Minimum direct gaps of crystals of three elements

The table lists minimum direct gaps for 11 crystals of three elements, calculated with mBJ in VASP 6.6.1. Geometry relaxation was done separately, with PBEsol. Mean atomic mass is fixed by the formula and is not a calculated quantity.

<table>
<tr><th>crystal</th><th>structure</th><th>minimum direct gap (eV)</th><th>mean atomic mass (u)</th></tr>
<tr><td>LiAsF6</td><td>R-3</td><td>8.0</td><td>24</td></tr>
<tr><td>NaScO2</td><td>R-3m</td><td>6.1</td><td>25</td></tr>
<tr><td>Tl2SnF6</td><td>P-3m1</td><td>5.2</td><td>71</td></tr>
<tr><td>ZrSnO4</td><td>C2</td><td>4.6</td><td>46</td></tr>
<tr><td>YAgO2</td><td>P6_3/mmc</td><td>4.0</td><td>57</td></tr>
<tr><td>MgZnO2</td><td>Ima2</td><td>3.6</td><td>30</td></tr>
<tr><td>PbSb2O6</td><td>P-31m</td><td>3.5</td><td>61</td></tr>
<tr><td>Ge5SnN8</td><td>R-3m</td><td>2.5</td><td>42</td></tr>
<tr><td>CdHgS2</td><td>R3m</td><td>1.4</td><td>94</td></tr>
<tr><td>Au2BiS3</td><td>P2_1/c</td><td>0.9</td><td>117</td></tr>
<tr><td>AlIn3Sb4</td><td>P3m1</td><td>0.7</td><td>107</td></tr>
</table>

The minimum direct gap of LiAsF6, 8.0 eV, is the largest in the table. That of AlIn3Sb4, 0.7 eV, is the smallest. The table shows a tendency toward a lower mean atomic mass in crystals with a larger minimum direct gap. One exception: Tl2SnF6, with minimum direct gap 5.2 eV, has a mean atomic mass of 71 u, while Ge5SnN8, with minimum direct gap 2.5 eV, has 42 u. So Tl2SnF6 has the larger minimum direct gap but its mean atomic mass is higher.